Using VASP with PBE, we calculated the minimum direct gap, electron affinity and ionisation energy of 9 films with (10-10) faces. The table summarises these values. The crystal structures were not relaxed with the same method. That step had already been done with PBEsol.

\begin{tabular}{lrrrrr}
\hline
crystal & crystal structure & film & minimum direct gap (eV) & electron affinity (eV) & ionisation energy (eV) \\
\hline
InN(10-10) & – & 12 Å, In at the surface & 0.2 & 4.87 & 5.08 \\
ZnO(10-10) & wurtzite & 11.2 Å & 0.9 & 4.86 & 5.77 \\
Ge(10-10) & P6\_3/mmc & 6.9 Å, H-capped & 1.0 & 3.51 & 4.45 \\
GaAs(10-10) & wurtzite & 6.9 Å & 1.2 & 3.85 & 4.93 \\
CdS(10-10) & wurtzite & 10.7 Å & 1.5 & 4.37 & 5.89 \\
Al2GaInO6(10-10) & P-3m1 & 11.0 Å & 1.7 & 4.20 & 5.88 \\
AgCl(10-10) & wurtzite & 3.6 Å & 1.9 & 3.67 & 5.53 \\
ZnSe(10-10) & wurtzite & 6.9 Å & 1.9 & 3.72 & 5.62 \\
BaCl2(10-10) & P-62m & 6.9 Å & 5.4 & 2.19 & 7.52 \\
\hline
\end{tabular}

BaCl2(10-10) has the largest minimum direct gap of the table, 5.4 eV. At the other end is InN(10-10), with 0.2 eV. There is a general tendency for the minimum direct gap to be smaller in crystals whose electron affinity is larger. Compare Al2GaInO6(10-10) with Ge(10-10). Although the electron affinity of Al2GaInO6(10-10) (4.20 eV) is larger than that of Ge(10-10) (3.51 eV), the minimum direct gap of Al2GaInO6(10-10) (1.7 eV) is larger than that of Ge(10-10) (1.0 eV).